This brief covers 7 sheets that contain vanadium. The work function, density of states near the Fermi level and net spin moment per atom in the table come from my PBEsol calculations in VASP 6.6.1.

```json
[
  {"crystal": "V2SiO2", "work function (eV)": 5.68, "DOS within 0.2 eV of the Fermi level (states/eV per atom)": 0.89, "net moment per atom (μB)": 0.162},
  {"crystal": "V2GeO2", "work function (eV)": 5.40, "DOS within 0.2 eV of the Fermi level (states/eV per atom)": 0.88, "net moment per atom (μB)": 0.388},
  {"crystal": "VPd5Br2", "work function (eV)": 4.80, "DOS within 0.2 eV of the Fermi level (states/eV per atom)": 0.82, "net moment per atom (μB)": 0.116},
  {"crystal": "V2CO2", "work function (eV)": 5.32, "DOS within 0.2 eV of the Fermi level (states/eV per atom)": 0.77, "net moment per atom (μB)": 0.124},
  {"crystal": "TaVSe2S2", "work function (eV)": 5.08, "DOS within 0.2 eV of the Fermi level (states/eV per atom)": 0.53, "net moment per atom (μB)": 0.167},
  {"crystal": "Hf3VSe7S", "work function (eV)": 5.51, "DOS within 0.2 eV of the Fermi level (states/eV per atom)": 0.43, "net moment per atom (μB)": 0.098},
  {"crystal": "Hf3VS8", "work function (eV)": 5.84, "DOS within 0.2 eV of the Fermi level (states/eV per atom)": 0.34, "net moment per atom (μB)": 0.083}
]
```

I see a tendency for a larger net spin moment per atom to go with a higher density of states near the Fermi level. It is not without exceptions. TaVSe2S2 and VPd5Br2 do not fit the tendency. With 0.167 μB against 0.116 μB, TaVSe2S2 has the larger net spin moment per atom, while its density of states near the Fermi level of 0.53 states/eV per atom is lower than the 0.82 states/eV per atom of VPd5Br2. The 3 crystals that contain oxygen have a mean net spin moment per atom of 0.225 μB. The others average 0.116 μB. I find the largest net spin moment per atom for V2GeO2 (0.388 μB) and the smallest for Hf3VS8 (0.083 μB).